**Crystals of four elements compared by transverse speed of sound, Young's modulus, mean nearest-neighbour distance and longitudinal speed of sound**

MACE-MPA-0 calculations in MACE gave the transverse speed of sound, Young's modulus, mean nearest-neighbour distance and longitudinal speed of sound listed here for 16 crystals of four elements.

| crystal | transverse speed of sound (km/s) | Young's modulus (GPa) | mean nearest-neighbour distance (Å) | longitudinal speed of sound (km/s) |
|---|---|---|---|---|
| Zr2HfCN2 (I4/mmm) | 4.3 | 414.6 | 2.27 | 7.3 |
| Ba2ZrRuO6 (Fm-3m) | 3.5 | 208.8 | 2.22 | 6.4 |
| Sc2TaNbO8 (P1) | 3.5 | 181.2 | 1.96 | 6.6 |
| Sc3Ga2InN6 (R3) | 3.2 | 125.7 | 2.03 | 6.1 |
| YSc2BiO6 (P-3m1) | 3.2 | 146.9 | 2.13 | 6.1 |
| NiPd2RuSi4 (Pm) | 3.1 | 185.5 | 2.39 | 5.9 |
| Ba3Ti2SnO9 (Cm) | 2.8 | 128.3 | 2.15 | 5.3 |
| Be3HgSeS3 (P3m1) | 2.8 | 93.7 | 2.19 | 5.1 |
| NiPdIr2Si4 (Pm) | 2.8 | 198.3 | 2.39 | 5.3 |
| SrPtTeO6 (P312) | 2.5 | 107.2 | 2.05 | 4.9 |
| Al2Ga2Sb3P (P-4m2) | 2.5 | 73.1 | 2.59 | 4.6 |
| HfTiCd2O6 (R3) | 2.4 | 108.1 | 2.04 | 4.9 |
| In4SbAsP2 (I-42m) | 2.1 | 57.0 | 2.65 | 4.1 |
| AlGaIn2Sb4 (P3m1) | 2.0 | 54.1 | 2.74 | 3.7 |
| Ni3Pt5Si8Ge8 (I4/mmm) | 1.9 | 84.4 | 2.45 | 4.6 |
| Y4Pt4GeSn3 (P-43m) | 1.5 | 51.5 | 2.85 | 3.1 |

Y4Pt4GeSn3 has the largest mean nearest-neighbour distance in the table, 2.85 Å, and Sc2TaNbO8 the smallest, 1.96 Å. Broadly, longitudinal speed of sound and mean nearest-neighbour distance run opposite, so a higher longitudinal speed of sound usually means a smaller mean nearest-neighbour distance. The trend fails for Zr2HfCN2 against HfTiCd2O6. With the higher longitudinal speed of sound (7.3 km/s against 4.9 km/s), Zr2HfCN2 has the larger mean nearest-neighbour distance (2.27 Å against 2.04 Å).